# Calculated shear modulus and formation energy of crystals that contain tin

The 12 crystals that contain tin in the table below were treated with SevenNet-0 in SevenNet 0.13.0, and their calculated shear modulus and formation energy are listed.

| crystal | structure | shear modulus (GPa) | formation energy (eV/atom) |
|---|---|---|---|
| ThSn2O6 | P-31m | 57.24 | -2.3791 |
| SnSiO4 | P2_1 | 15.21 | -2.0891 |
| SiGeSn2O8 | C2 | 15.12 | -1.8051 |
| CuSn2O3 | Cmm2 | 10.91 | -1.0540 |
| TiSnSe4 | Imma | 11.47 | -0.7695 |
| TiMo2SnSe8 | C2/m | 12.56 | -0.6606 |
| Sc3Cd2AgSn3 | Amm2 | 4.23 | -0.4288 |
| TiSn3Te8 | R-3m | 3.25 | -0.3301 |
| Ni2AuSn3 | P6_3/mmc | 22.92 | -0.2674 |
| MgZnSn2As4 | Ama2 | 14.04 | -0.2456 |
| NiAgSn2 | P-3m1 | 21.28 | -0.1342 |
| HgSnCO | R3m | 39.85 | 0.1937 |

We find no evident correlation between the formation energy and the shear modulus across these crystals. Averaged over the 5 crystals that contain oxygen, the shear modulus is 27.67 GPa. For the other crystals the mean is 12.82 GPa. These calculations cannot establish whether every crystal considered here can actually be synthesised. Some are known only as hypothetical structures.